Computed maximum gap near the Fermi level and maximum atomic spin moment of point defects in crystals that contain germanium

Calculated here with PBE in CP2K 2026.2: maximum gap near the Fermi level and maximum atomic spin moment of 13 point defects in crystals that contain germanium, one row per crystal. For the structures, a prior PBEsol relaxation was used.

| crystal | crystal structure | defect | max. gap near the Fermi level (eV) | max. spin moment of an atom (μB) |
|---|---|---|---|---|
| Si3Ge2SnN8 | Pm | Si vacancy (site 1 of 3), cell of 27 atoms | 2.3 | 0.0 |
| ZrGePb2O6 | I4mm | 8.33% N | 1.5 | 0.9 |
| Si3Ge3N8 | R3 | 12.5% C | 1.0 | 0.7 |
| SiGe2SnO8 | C2 | Ga-doped, cell of 24 atoms | 2.3 | 0.5 |
| SiGeN2O | P2_1 | 8.33% S | 1.8 | 0.7 |
| Ge2SiN4 | I-42d | Ga-doped, cell of 28 atoms | 2.5 | 0.1 |
| Zr3Ge3N8 | R3 | Ge vacancy, cell of 27 atoms | 1.5 | 0.5 |
| MnGeP2Se6 | – | Ge-on-P antisite, sheet, cell of 30 atoms | 0.5 | 4.4 |
| SiGe5N8 | Cc | Ge vacancy (site 5 of 5), cell of 27 atoms | 1.6 | 1.0 |
| Ge3N4 | P6_3/m | 12.5% C | 0.6 | 0.8 |
| ZrHfGe2O8 | I-4 | F-doped, cell of 24 atoms | 2.4 | 0.7 |
| TiGeO3 | – | Li-doped, sheet, cell of 30 atoms | 0.9 | 0.7 |
| HfGeO4 | I4_1/a | Hf vacancy, cell of 23 atoms | 4.1 | 0.0 |

As a rule, though with exceptions, the maximum gap near the Fermi level is smaller in crystals whose maximum atomic spin moment is larger. Not every pair follows the tendency. The maximum atomic spin moment of the Ge vacancy in SiGe5N8 is larger than that of Li-doped TiGeO3 (1.0 μB versus 0.7 μB), while its maximum gap near the Fermi level of 1.6 eV is larger than the 0.9 eV of Li-doped TiGeO3. The Hf vacancy in HfGeO4 has the largest maximum gap near the Fermi level of the set, 4.1 eV, while the smallest maximum gap near the Fermi level is that of the Ge-on-P antisite in MnGeP2Se6, 0.5 eV.